### Band gaps of crystals that contain calcium

I calculated the band gaps of 12 crystals that contain calcium with revPBE. The program used was GPAW. The results are collected in the table. Before these calculations, all structures were relaxed with PBEsol. The mean atomic mass depends only on the chemical formula. It is therefore not a calculated property.

```
crystal,structure,band gap (eV),mean atomic mass (u)
CaZrPd2Pb,Cmmm,0.0,110.27
CaY2Te4,P2/m,0.5,104.04
CaY2Te3Se,Pm,0.5,97.09
CaTe,P6_3/mmc,2.0,83.84
CaY2Se4,P2/m,1.1,76.25
CaCu5,P6/mmm,0.0,59.63
BaCaZr2O6,P4/mmm,3.3,45.59
BaCaTi2O6,Pm,2.1,36.91
CaZrO3,P4mm,3.5,35.86
CaCN2,R-3m,3.9,20.03
CaH2,rutile,2.9,14.03
CaH2,Pnma,3.1,14.03
```

A mean band gap of 0.7 eV is found for the 3 crystals that contain yttrium. The remaining crystals give a mean of 2.3 eV. Most crystals with a higher mean atomic mass show a smaller band gap. This does not have to hold for every pair. One exception can be seen when CaZrO3 is compared with CaH2 (rutile). CaZrO3 has the higher mean atomic mass, 35.86 u against 14.03 u. But its band gap is larger, 3.5 eV against 2.9 eV. CaY2Te4 and CaCu5 are another exception. CaY2Te4 has the higher mean atomic mass, with 104.04 u against 59.63 u. Still, its band gap of 0.5 eV is larger than the 0.0 eV of CaCu5. We should note a known trend. revPBE usually gives band gaps that are smaller than measured.